For 12 films with (11-20) faces, the following table gives the density of states near the Fermi level and work function as calculated with WC in GPAW. The crystal structures had been relaxed beforehand with PBE.

```
crystal          crystal structure                     film  DOS within 0.2 eV of the Fermi level (states/eV per atom)  work function (eV)
Fe2TeSe(11-20)               P-6m2                    8.0 Å                                                      1.548                 4.9
CoPtO2(11-20)                 R-3m                    4.3 Å                                                      0.890                 4.7
Li2Y3Ga4(11-20)                  –  13 Å, Li at the surface                                                      0.800                 3.6
YGa2(11-20)                      –  13 Å, Ga at the surface                                                      0.638                 4.3
TaNbC2(11-20)                P-6m2                    7.4 Å                                                      0.544                 4.1
Pd2BiSb(11-20)               P-6m2                   10.5 Å                                                      0.532                 4.5
Y3Ga4Pb2(11-20)                  –  13 Å, Pb at the surface                                                      0.479                 4.0
Y3Ga4Si2(11-20)                  –  13 Å, Si at the surface                                                      0.475                 4.1
Al4CoRh(11-20)                R-3m                    8.1 Å                                                      0.469                 4.5
WSiC2(11-20)                   R3m                    9.3 Å                                                      0.401                 4.7
SnGeSiC(11-20)                 R3m                    9.4 Å                                                      0.330                 4.5
AlInSbAs(11-20)                R3m                    7.9 Å                                                      0.268                 4.0
```

The density of states near the Fermi level ranges from 0.268 states/eV per atom for AlInSbAs(11-20) up to 1.548 states/eV per atom for Fe2TeSe(11-20). For these crystals, the work function and the density of states near the Fermi level appear to vary independently of each other.